Below are Grüneisen parameter, lattice thermal conductivity at 300 K, Young's modulus and maximum zone-centre phonon frequency without LO shift of 8 crystals of space group P-43m. None of the values is measured. They were computed in VASP with PBEsol.

| crystal | Grüneisen parameter at 300 K | lattice thermal conductivity at 300 K (W/(m K)) | Young's modulus (GPa) | max. phonon at Γ, no LO shift (cm⁻¹) |
|---|---|---|---|---|
| AlB3N4 | 0.9 | 141.39 | 579 | 1019 |
| AlB3As4 | 0.8 | 100.68 | 200 | 633 |
| Ga3InP4 | 0.7 | 55.52 | 115 | 357 |
| B4AsN3 | 1.1 | 54.00 | 549 | 1139 |
| Ga4As3P | 0.7 | 33.39 | 113 | 336 |
| Al4Sb3P | 0.5 | 27.01 | 81 | 363 |
| InB3N4 | 1.4 | 16.43 | 383 | 992 |
| In4BiP3 | 0.6 | 7.74 | 66 | 287 |

At the top of the Young's modulus range is AlB3N4, with 579 GPa. At the bottom is In4BiP3, with 66 GPa. The Young's modulus and the maximum zone-centre phonon frequency without LO shift tend to rise together. Crystals with a higher Young's modulus mostly have a higher maximum zone-centre phonon frequency without LO shift. AlB3N4 and B4AsN3 form an exception. AlB3N4 has a higher Young's modulus (579 GPa against 549 GPa). Its maximum zone-centre phonon frequency without LO shift is lower all the same (1019 cm⁻¹ against 1139 cm⁻¹).